Crystals of space group P-4m2 that contain tellurium, with calculated minimum direct gap, effective electron mass and lattice parameter a

For 7 crystals of space group P-4m2 that contain tellurium, the minimum direct gap, effective electron mass and lattice parameter a were calculated with PBE in the unnamed code and collected in the table below.

```
crystal,minimum direct gap (eV),electron mass (mₑ),a (Å)
MgZn2PbTe4,1.30,0.24,4.536
MgCdTe2,1.38,0.12,4.650
CdPbTe2,1.23,0.25,4.864
ZnPbTe2,1.26,0.24,4.611
MgZn2HgTe4,0.65,0.07,4.500
ZnCdTe2,0.72,0.06,4.511
MgZn2CdTe4,1.09,0.10,4.493
```

The table showed a tendency for crystals of larger lattice parameter a to have a larger effective electron mass. Not every crystal followed this tendency. ZnCdTe2, with a lattice parameter a of 4.511 Å, had a larger lattice parameter a than MgZn2CdTe4 (4.493 Å), yet its effective electron mass of 0.06 mₑ was smaller than the 0.10 mₑ of MgZn2CdTe4. For the 3 crystals that contain lead, the mean lattice parameter a came to 4.670 Å. The remaining crystals averaged 4.538 Å. No crystal in the table exceeded CdPbTe2 in lattice parameter a, which came to 4.864 Å, and none fell below MgZn2CdTe4, at 4.493 Å.